## Calculated electron mean free path at 300 K, phonon-limited resistivity at 300 K, maximum zone-centre phonon frequency without LO shift and elastic constant C44 for crystals of three elements

We ran PBEsol calculations in the unnamed plane-wave code on 10 crystals of three elements, and the table shows the resulting electron mean free path at 300 K, phonon-limited resistivity at 300 K, maximum zone-centre phonon frequency without LO shift and elastic constant C44.

<table>
<tr><th>crystal</th><th>structure</th><th>electron mean free path at 300 K (nm)</th><th>resistivity from phonons at 300 K (μΩ cm)</th><th>max. phonon at Γ, no LO shift (cm⁻¹)</th><th>C44 (GPa)</th></tr>
<tr><td>TiV2N</td><td>P4/nmm</td><td>3.6</td><td>33.8</td><td>638</td><td>59.5</td></tr>
<tr><td>TaMo2N3</td><td>P-62m</td><td>3.9</td><td>23.3</td><td>603</td><td>137.9</td></tr>
<tr><td>HfTi2N3</td><td>P-3m1</td><td>4.6</td><td>18.3</td><td>579</td><td>217.3</td></tr>
<tr><td>NbMoN</td><td>P3m1</td><td>2.5</td><td>29.1</td><td>494</td><td>93.0</td></tr>
<tr><td>Y6Al2C</td><td>Fm-3m</td><td>4.1</td><td>71.6</td><td>452</td><td>49.5</td></tr>
<tr><td>Y2Sc2O</td><td>P4/mmm</td><td>3.2</td><td>44.5</td><td>428</td><td>60.6</td></tr>
<tr><td>Sc6In2O</td><td>Fm-3m</td><td>4.1</td><td>48.8</td><td>425</td><td>58.2</td></tr>
<tr><td>InCu4Ag</td><td>F-43m</td><td>12.8</td><td>7.9</td><td>319</td><td>53.8</td></tr>
<tr><td>TaNbGe</td><td>P3m1</td><td>6.1</td><td>27.7</td><td>277</td><td>78.0</td></tr>
<tr><td>In2CuAg</td><td>P-3m1</td><td>10.4</td><td>8.3</td><td>203</td><td>33.9</td></tr>
</table>

As a rule of thumb for this table, a longer electron mean free path at 300 K goes along with a lower maximum zone-centre phonon frequency without LO shift, though not in every case. HfTi2N3 and Y2Sc2O break the pattern: HfTi2N3 has the longer electron mean free path at 300 K of the two (4.6 nm versus 3.2 nm), and still its maximum zone-centre phonon frequency without LO shift (579 cm⁻¹) is higher than that of Y2Sc2O (428 cm⁻¹). The maximum zone-centre phonon frequency without LO shift ranges from 203 cm⁻¹ for In2CuAg up to 638 cm⁻¹ for TiV2N.